## Basal-plane product of resistivity and mean free path and Drude plasma energy of elemental crystals

For 9 elemental crystals, the table gives basal-plane product of resistivity and mean free path and Drude plasma energy. The values come from WC calculations that I run in SIESTA.

```json
[
  {"crystal": "Na (bcc)", "basal-plane product of resistivity and mean free path (×10⁻¹⁶ Ω m²)": 14.0, "Drude plasma energy (eV)": 6.2},
  {"crystal": "Li (bcc)", "basal-plane product of resistivity and mean free path (×10⁻¹⁶ Ω m²)": 9.4, "Drude plasma energy (eV)": 6.8},
  {"crystal": "Mg (hcp)", "basal-plane product of resistivity and mean free path (×10⁻¹⁶ Ω m²)": 10.0, "Drude plasma energy (eV)": 7.7},
  {"crystal": "Cd (hcp)", "basal-plane product of resistivity and mean free path (×10⁻¹⁶ Ω m²)": 13.4, "Drude plasma energy (eV)": 8.0},
  {"crystal": "Sn (I4_1/amd)", "basal-plane product of resistivity and mean free path (×10⁻¹⁶ Ω m²)": 8.0, "Drude plasma energy (eV)": 9.1},
  {"crystal": "Ag (hcp)", "basal-plane product of resistivity and mean free path (×10⁻¹⁶ Ω m²)": 8.1, "Drude plasma energy (eV)": 9.2},
  {"crystal": "Zn (hcp)", "basal-plane product of resistivity and mean free path (×10⁻¹⁶ Ω m²)": 10.9, "Drude plasma energy (eV)": 9.4},
  {"crystal": "In (I4/mmm)", "basal-plane product of resistivity and mean free path (×10⁻¹⁶ Ω m²)": 6.9, "Drude plasma energy (eV)": 10.6},
  {"crystal": "Al (hcp)", "basal-plane product of resistivity and mean free path (×10⁻¹⁶ Ω m²)": 5.0, "Drude plasma energy (eV)": 12.7}
]
```

The basal-plane product of resistivity and mean free path ranges from 5.0 ×10⁻¹⁶ Ω m² for Al up to 14.0 ×10⁻¹⁶ Ω m² for Na. On the whole, the Drude plasma energy falls as the basal-plane product of resistivity and mean free path rises: where the basal-plane product of resistivity and mean free path is larger, the Drude plasma energy tends to be lower. Compare Cd with Li. The basal-plane product of resistivity and mean free path is 13.4 ×10⁻¹⁶ Ω m² for Cd and 9.4 ×10⁻¹⁶ Ω m² for Li. The Drude plasma energy is 8.0 eV and 6.8 eV. So Cd has the larger basal-plane product of resistivity and mean free path and yet the higher Drude plasma energy. One more counterexample involves Sn and Zn. For Sn the basal-plane product of resistivity and mean free path is 8.0 ×10⁻¹⁶ Ω m², and for Zn it is 10.9 ×10⁻¹⁶ Ω m², so Zn has the larger basal-plane product of resistivity and mean free path, but the Drude plasma energy of Zn (9.4 eV) is higher than that of Sn (9.1 eV).